Calculated density of states near the Fermi level, net spin moment per atom and surface energy for films that contain boron

Here we have 8 films that contain boron, and for each one the density of states near the Fermi level, net spin moment per atom and surface energy were calculated with PBE, using Quantum ESPRESSO.

| crystal | crystal structure | film | DOS within 0.2 eV of the Fermi level (states/eV per atom) | net moment per atom (μB) | surface energy (J/m²) |
|---|---|---|---|---|---|
| CoNiB(110) | Fmmm | 3.6 Å | 1.1 | 0.471 | 2.382 |
| FeCoB(010) | Ima2 | 7.6 Å | 0.8 | 1.115 | 3.090 |
| FeCoB2(010) | P2_1/m | 6.0 Å | 0.7 | 0.285 | 3.029 |
| YFe2B2(100) | I4/mmm | 5.4 Å | 0.6 | 0.518 | 2.596 |
| NbMnB2(010) | Amm2 | 6.4 Å | 0.6 | 0.384 | 3.098 |
| Fe2MoB4(001) | Immm | 18.9 Å | 0.5 | 0.297 | 2.351 |
| MgFeB4(11-20) | P6/mmm | 9.0 Å | 0.4 | 0.250 | 1.770 |
| Mg2MnB6(001) | C2/m | 6.2 Å | 0.4 | 0.251 | 1.791 |

There is a tendency here: where the net spin moment per atom is larger, the surface energy is usually higher too. The tendency does not hold for every pair. CoNiB(110) has the larger net spin moment per atom (0.471 μB against 0.285 μB for FeCoB2(010)), yet its surface energy of 2.382 J/m² is lower than that of FeCoB2(010), at 3.029 J/m².

If you run down the column, NbMnB2(010) has the highest surface energy at 3.098 J/m², and MgFeB4(11-20) has the lowest at 1.770 J/m². The 3 crystals that contain cobalt have a mean surface energy of 2.834 J/m², while the others average 2.321 J/m².